**Calculated density of states near the Fermi level and maximum atomic spin moment for films that contain copper**

For 9 films that contain copper, the density of states near the Fermi level and maximum atomic spin moment were calculated with RPBE, using GPAW 26.7.0. The results are given in the following table. Before these calculations, the structures were relaxed with PBEsol, which is not the method used here.

| crystal | crystal structure | film | DOS within 0.2 eV of the Fermi level (states/eV per atom) | max. spin moment of an atom (μB) |
|---|---|---|---|---|
| Co3Cu2Si4(110) | – | 11 Å, Cu at the surface | 0.562 | 0.36 |
| CoCu2(100) | C2/m | 6.1 Å | 0.987 | 1.55 |
| Co3Cu2(001) | – | 9 Å, Cu at the surface | 0.950 | 1.65 |
| CoNiCu(100) | – | 12 Å, Co at the surface | 1.014 | 1.77 |
| Co3CuAg2(11-20) | – | 8 Å, Cu at the surface | 0.952 | 1.80 |
| CoCu(11-20) | WC type | 4.9 Å | 1.070 | 1.84 |
| MgFeCuMo(110) | P4mm | 7.5 Å | 0.735 | 2.65 |
| FeCu(110) | P4/mmm | 3.5 Å | 1.066 | 2.71 |
| Mn2FeCuPd2Si2(110) | – | 8 Å, Cu at the surface | 0.487 | 3.86 |

Among these crystals the maximum atomic spin moment is largest for Mn2FeCuPd2Si2(110) (3.86 μB) and smallest for Co3Cu2Si4(110) (0.36 μB). No clear connection between the density of states near the Fermi level and the maximum atomic spin moment is apparent in these data. The mean maximum atomic spin moment is 3.07 μB among the 3 crystals that contain iron and 1.50 μB among the remainder.